**Crystals of three elements and their computed formation energy, mean nearest-neighbour distance and density of states near the Fermi level**

These are my r2SCAN+SOC results from the unnamed code for 9 crystals of three elements, listing the formation energy, mean nearest-neighbour distance and density of states near the Fermi level of each.

\begin{tabular}{lrrrr}
\hline
crystal & structure & formation energy (eV/atom) & mean nearest-neighbour distance (Å) & DOS within 0.2 eV of the Fermi level (states/eV per atom) \\
\hline
NbMo3N4 & P-6m2 & -0.69 & 2.169 & 0.331 \\
ZrHfN2 & P-6m2 & -1.88 & 2.273 & 0.257 \\
TaNbP2 & Pmma & -0.63 & 2.533 & 0.560 \\
TiMoSi4 & P4/mmm & -0.41 & 2.615 & 0.309 \\
Ti2AlRu & P3m1 & -0.27 & 2.636 & 0.786 \\
TaSiSb & P4/nmm & -0.31 & 2.699 & 0.192 \\
Lu2BiP & P4/nmm & -0.97 & 2.719 & 0.150 \\
AlGaBi2 & P3m1 & 0.04 & 2.755 & 0.061 \\
ThSbS & P4/nmm & -1.54 & 2.897 & 0.400 \\
\hline
\end{tabular}

I get the highest formation energy for AlGaBi2, 0.04 eV/atom, and the lowest formation energy for ZrHfN2, -1.88 eV/atom. The mean nearest-neighbour distance tells you little about the formation energy in this table. I don't see a consistent pattern.